**Density and basal-plane phonon-limited resistivity at 300 K of crystals of space group P-3m1 that contain platinum: Calculated Values**

The table lists the density and basal-plane phonon-limited resistivity at 300 K of 7 crystals of space group P-3m1 that contain platinum, calculated with PBEsol in the unnamed plane-wave code.

```
crystal  density (g/cm³)  basal-plane phonon-limited resistivity at 300 K (μΩ cm)
PdPtTe4              9.3                                                     17.6
Al3Pt2               9.9                                                      5.3
AlCu2Pt             10.9                                                      5.0
PdPtSn2             11.2                                                      6.9
Ga3Pt2              12.2                                                     13.0
In3Pt2              12.3                                                      8.4
PtRh                17.2                                                     12.8
```

The basal-plane phonon-limited resistivity at 300 K ranges from 5.0 μΩ cm for AlCu2Pt to 17.6 μΩ cm for PdPtTe4. Across the table, the basal-plane phonon-limited resistivity at 300 K says little about the density. For Ga3Pt2, the basal-plane phonon-limited resistivity at 300 K is 13.0 μΩ cm and the density 12.2 g/cm³. For PtRh, these are 12.8 μΩ cm and 17.2 g/cm³, close in the first but not in the second.